The table below lists the mean nearest-neighbour distance, elastic constant C11, electronic permittivity and Poisson's ratio of 8 crystals of space group R-3. All values were calculated with PBEsol in VASP.

```
crystal    mean nearest-neighbour distance (Å)  C11 (GPa)  electronic relative permittivity  Poisson's ratio
ScInBi2O6                                2.171        216                             5.750            0.261
ScGaBi2O6                                2.083        246                             6.372            0.259
NaSbO3                                   2.063        207                             3.307            0.294
CsBrF6                                   2.040         22                             2.428            0.266
ScAlBi2O6                                2.034        261                             6.521            0.245
Li2TaNbO6                                1.982        270                             5.906            0.227
CaTiO3                                   1.960        273                             4.755            0.313
AlGaIn2O6                                1.959        350                             4.589            0.268
```

Of all the entries, AlGaIn2O6 shows the highest elastic constant C11 (350 GPa), while CsBrF6 shows the lowest elastic constant C11 (22 GPa). A higher elastic constant C11 is, for the most part, accompanied by a smaller mean nearest-neighbour distance. One deviation concerns ScInBi2O6 and CsBrF6. The elastic constant C11 is higher for ScInBi2O6, at 216 GPa against 22 GPa, but the mean nearest-neighbour distance of ScInBi2O6, 2.171 Å, is larger than that of CsBrF6, 2.040 Å.